Using UPET 0.3.1 and PET-OMat-S+D3(BJ), we calculated the outward shift of the neighbours and defect formation energy for 10 nitrogen vacancies, and the table shows the results.

```
crystal  crystal structure                                               defect  mean outward shift of neighbours (Å)  defect formation energy (eV)
Al3NO3                R-3m                          N vacancy, cell of 55 atoms                                 0.007                          4.60
Sc3InN4              Pm-3m           N vacancy (next to 6 Sc), cell of 31 atoms                                 0.065                          4.29
Sc3AlN4              P-43m                          N vacancy, cell of 31 atoms                                 0.015                          3.59
Y2Sc3N5             I4/mmm           N vacancy (next to 6 Sc), cell of 49 atoms                                 0.114                          3.51
Ge3N4               P6_3/m            N vacancy (site 2 of 2), cell of 27 atoms                                -0.095                          2.59
Ge5SnN8                 Pm            N vacancy (site 4 of 8), cell of 27 atoms                                -0.049                          2.49
GaN            zinc blende                          N vacancy, cell of 31 atoms                                -0.048                          1.69
AlN               wurtzite                          N vacancy, cell of 47 atoms                                -0.018                          1.59
InN            zinc blende                          N vacancy, cell of 31 atoms                                -0.066                          1.15
GaInN2                P3m1  N vacancy (next to 1 Ga and 3 In), cell of 35 atoms                                -0.080                          1.12
```

- Of all the crystals here, the N vacancy in Al3NO3 has the highest defect formation energy (4.60 eV) and the N vacancy in GaInN2 the lowest (1.12 eV).
- Look down the table and a trend appears: crystals whose defect formation energy is higher usually have an outward shift of the neighbours that is larger.
- Compare the N vacancy in Al3NO3 with the N vacancy in Y2Sc3N5. The N vacancy in Al3NO3 has a higher defect formation energy, 4.60 eV against 3.51 eV, and still its outward shift of the neighbours, at 0.007 Å, is smaller than that of the N vacancy in Y2Sc3N5, at 0.114 Å.
- On average, the defect formation energy is 3.80 eV for the 3 crystals that contain scandium and 2.18 eV for the others.